Calculated net spin moment per atom and band gap for crystals of three elements

Below are net spin moment per atom and band gap of 7 crystals of three elements. They come from HISS calculations run in the unnamed code. The crystal structures were relaxed beforehand with r2SCAN. The mean atomic mass comes directly from the formula, not from the calculations.

```
crystal   structure  mean atomic mass (u)  net moment per atom (μB)  band gap (eV)
TaAlCo2     Heusler                  81.4                     0.513            0.0
Ba3IrO6        C2/m                  70.0                     0.300            2.3
FeCo4Ni4     I4/mmm                  58.5                     1.500            0.0
VWO4         P2_1/m                  49.8                     0.226            0.0
Sr2FeO3        Immm                  46.5                     0.667            2.2
BaCoF6         R-3m                  38.8                     0.625            3.6
Mg4NiO5        C2/m                  23.6                     0.200            6.4
```

Where the band gap is larger, the mean atomic mass is usually lower. The tendency does not hold for Ba3IrO6 and VWO4. Ba3IrO6 has a larger band gap (2.3 eV vs. 0.0 eV). Its mean atomic mass is nonetheless higher (70.0 u vs. 49.8 u).